## Change in volume per atom and distance to the site's neighbours of point defects in crystals that contain niobium

For 7 point defects in crystals that contain niobium, the change in volume per atom and distance to the site's neighbours were calculated with GFN1-xTB using tblite 0.8.0, and the results are collected below.

\begin{tabular}{lrrrr}
\hline
crystal & crystal structure & defect & change in volume (\%) & mean distance to neighbours (Å) \\
\hline
NbMo3Se8 & Pmm2 & S-doped, cell of 24 atoms & -0.7 & 2.46 \\
NbWMo2S8 & P3m1 & Sc-doped, cell of 36 atoms & 0.5 & 2.47 \\
NbWMo2Se8 & P3m1 & 16.7\% Al & 1.3 & 2.54 \\
NbMoS4 & P-6m2 & Cl-doped, cell of 24 atoms & 1.2 & 2.58 \\
Nb3S4 & P6\_3/m & Ta-doped, cell of 28 atoms & -0.3 & 2.59 \\
NbW2MoS8 & P3m1 & Bi-doped, cell of 36 atoms & 3.8 & 2.64 \\
Nb & bcc & Mn-doped, cell of 54 atoms & -1.0 & 2.78 \\
\hline
\end{tabular}

The change in volume per atom ranges from -1.0 % for Mn-doped Nb up to 3.8 % for Bi-doped NbW2MoS8. The change in volume per atom and the distance to the site's neighbours vary largely independently of each other across the table. For the 3 crystals that contain tungsten, the mean change in volume per atom is 1.9 %, while the other crystals average -0.2 %.